Calculated basal-plane product of resistivity and mean free path, Fermi velocity, density and basal-plane Drude plasma energy for crystals of three elements

The table below lists the basal-plane product of resistivity and mean free path, Fermi velocity, density and basal-plane Drude plasma energy of 6 crystals of three elements, calculated with r2SCAN in the unnamed code.

\begin{tabular}{lrrrrr}
\hline
crystal & structure & basal-plane product of resistivity and mean free path (×10⁻¹⁶ Ω m²) & mean Fermi velocity (×10⁵ m/s) & density (g/cm³) & basal-plane Drude plasma energy (eV) \\
\hline
WSiC2 & R3m & 13.441 & 3.5 & 8.4 & 3.91 \\
AlCuPd2 & I4/mmm & 14.153 & 10.3 & 9.3 & 6.09 \\
MoSiC2 & R3m & 15.609 & 3.2 & 5.3 & 3.38 \\
VSiC2 & R3m & 17.025 & 2.7 & 3.9 & 3.17 \\
AlCuPt2 & I4/mmm & 14.199 & 10.1 & 14.5 & 6.00 \\
NbSiC2 & R3m & 15.354 & 3.4 & 4.9 & 3.79 \\
\hline
\end{tabular}

AlCuPd2 came out with the highest Fermi velocity, 10.3 ×10⁵ m/s, while VSiC2 had the lowest Fermi velocity, 2.7 ×10⁵ m/s. Ranking the crystals by basal-plane Drude plasma energy and by Fermi velocity gave the same order, with no exception.